# Calculated distance to the site's neighbours and maximum gap near the Fermi level of point defects in crystals that contain hafnium

This entry covers 13 point defects in crystals that contain hafnium. Their distance to the site's neighbours and maximum gap near the Fermi level were calculated with PBEsol, using the unnamed code.

```
crystal      crystal structure                             defect  mean distance to neighbours (Å)  max. gap near the Fermi level (eV)
ThHfSi2O8                I-4m2          F-doped, cell of 36 atoms                           1.6210                                4.27
ZrHf3O8                  P-4m2                           16.7% Si                           1.6778                                4.28
HfSiO4                   P-6m2          N-doped, cell of 36 atoms                           1.7051                                3.44
HfTi3O8                     Cm         Nb-doped, cell of 36 atoms                           1.9900                                2.42
HfSiC2                    P3m1          N-doped, cell of 36 atoms                           2.0628                                0.86
La2MgHfO6               P2_1/c          N-doped, cell of 40 atoms                           2.1340                                3.39
ZrHfO4                   P-4m2                             25% Bi                           2.2099                                3.15
Ba3ZrHf2O9              P4/mmm         Bi-doped, cell of 30 atoms                           2.2159                                1.48
HfO2                    Pca2_1          F-doped, cell of 24 atoms                           2.2708                                4.29
Hf3N4                    I-43d                           16.7% Pd                           2.3344                                0.27
ZrHf2Ni4Sb4              I-42m         Rh-doped, cell of 44 atoms                           2.6414                                0.54
HfSe2                        –  Cl-doped, sheet, cell of 48 atoms                           2.6791                                0.48
Zr3HfSe8                     –  Br-doped, sheet, cell of 36 atoms                           2.8759                                0.75
```

Br-doped Zr3HfSe8 has the largest distance to the site's neighbours in the table, at 2.8759 Å. F-doped ThHfSi2O8 has the smallest, at 1.6210 Å. Where the distance to the site's neighbours is larger, the maximum gap near the Fermi level is mostly smaller.

F-doped HfO2 and Nb-doped HfTi3O8 do not fit the tendency. The distance to the site's neighbours is 2.2708 Å for F-doped HfO2 and 1.9900 Å for Nb-doped HfTi3O8. The maximum gap near the Fermi level is 4.29 eV for F-doped HfO2 and 2.42 eV for Nb-doped HfTi3O8, so the maximum gap near the Fermi level of F-doped HfO2 is larger. Averaged over the 8 crystals that contain oxygen, the distance to the site's neighbours is 1.9781 Å. Averaged over all others, it is 2.5187 Å. ZrHfO4 with 25% Bi and Bi-doped Ba3ZrHf2O9 are close in distance to the site's neighbours: 2.2099 Å and 2.2159 Å. In maximum gap near the Fermi level they are far apart: 3.15 eV and 1.48 eV.